### Crystals of four elements: computed density, Poisson's ratio and shear modulus

For 20 crystals of four elements, the density, Poisson's ratio and shear modulus were calculated with SevenNet-0+D3(BJ) using SevenNet 0.13.0, and the results are collected in the following table. No calculation is needed for the mean atomic mass, which is given by the formula.

```
crystal     structure  density (g/cm³)  Poisson's ratio  shear modulus (GPa)  mean atomic mass (u)
Li3PSe3S           Cm            3.182            0.404                  5.1                  40.1
Li3PSe2S2        Fmm2            2.812            0.399                  5.9                  34.2
Li3PSeS3           Cm            2.446            0.403                  6.0                  28.4
NbSbN2Cl2         R3m            4.853            0.402                  9.3                  52.3
Na3AlSiSe        Ima2            2.342            0.344                  9.7                  33.8
In2CuAgS4        Ama2            4.864            0.408                 11.4                  66.2
Sb2AsPO8           Pm            4.644            0.270                 18.9                  39.8
WMoSe2S2        P-6m2            7.458            0.332                 22.4                  83.6
Sc2Cd3SnO8         Cm            5.679            0.391                 23.1                  48.1
ZnAl2SiAs4      I-42m            4.171            0.333                 26.2                  55.9
MgZnCdO3           Cm            5.151            0.379                 30.5                  41.7
Al3GaB2P6          Pm            2.921            0.342                 35.4                  29.8
AlInCu2O4        P2/m            5.788            0.374                 40.8                  41.6
MgZnSn2O6          Pm            5.870            0.375                 42.6                  42.3
In2SiGeO7          Cm            5.258            0.339                 47.9                  40.2
Sc2SiGeO7          Cm            3.774            0.323                 56.3                  27.5
YGa2InO6        P-3m1            5.984            0.330                 63.1                  43.9
Y2ScAlO6         C2/m            5.050            0.325                 67.7                  34.6
Ba2TiPbO6       Fm-3m            7.247            0.243                 74.1                  62.6
In2SiGeO7        Imma            6.506            0.334                 81.7                  40.2
```

A tendency can be seen for the Poisson's ratio to be lower in crystals whose shear modulus is higher. MgZnSn2O6 and Sb2AsPO8 run against this tendency: the shear modulus of MgZnSn2O6 is higher (42.6 GPa against 18.9 GPa), yet its Poisson's ratio is higher (0.375 against 0.270).